# Crystals that contain oxygen: Debye temperature, maximum zone-centre phonon frequency without LO shift and electronic permittivity from calculations

For 11 crystals that contain oxygen we calculated the Debye temperature, maximum zone-centre phonon frequency without LO shift and electronic permittivity with PBEsol in the unnamed plane-wave code, and the table collects the results.

| crystal | elastic Debye temperature (K) | max. phonon at Γ, no LO shift (cm⁻¹) | electronic relative permittivity |
|---|---|---|---|
| Lu2ScAlO6 (C2/m) | 455.8 | 722.2 | 4.5 |
| ScAlIn2O6 (C2/m) | 575.0 | 691.5 | 5.0 |
| InPO4 (I4_1/amd) | 508.3 | 1029.7 | 3.5 |
| SnSiO4 (F-43m) | 348.9 | 1080.0 | 2.3 |
| Y3NbO7 (Cmcm) | 560.8 | 893.8 | 5.0 |
| Y2ScAlO6 (C2/m) | 576.0 | 723.7 | 4.5 |
| La2ScAlO6 (C2/m) | 542.6 | 716.7 | 5.0 |
| ZrO2 (P4_2/nmc) | 521.0 | 639.6 | 5.6 |
| TiSiO4 (F-43m) | 456.3 | 1068.5 | 2.6 |
| Lu3NbO7 (Cmcm) | 453.4 | 909.9 | 5.2 |
| BaSO4 (Cmcm) | 275.9 | 1100.6 | 2.6 |

If you sort by Debye temperature, the maximum zone-centre phonon frequency without LO shift tends to drop as you go along. It is a tendency, not a strict rule. One pair that breaks the pattern is Y2ScAlO6 and ZrO2. The Debye temperature of Y2ScAlO6 is 576.0 K and that of ZrO2 is 521.0 K, yet the maximum zone-centre phonon frequency without LO shift of Y2ScAlO6, 723.7 cm⁻¹, is higher than the 639.6 cm⁻¹ of ZrO2. If we split the table, the 4 crystals that contain scandium average 537.4 K in Debye temperature, and the others average 446.4 K.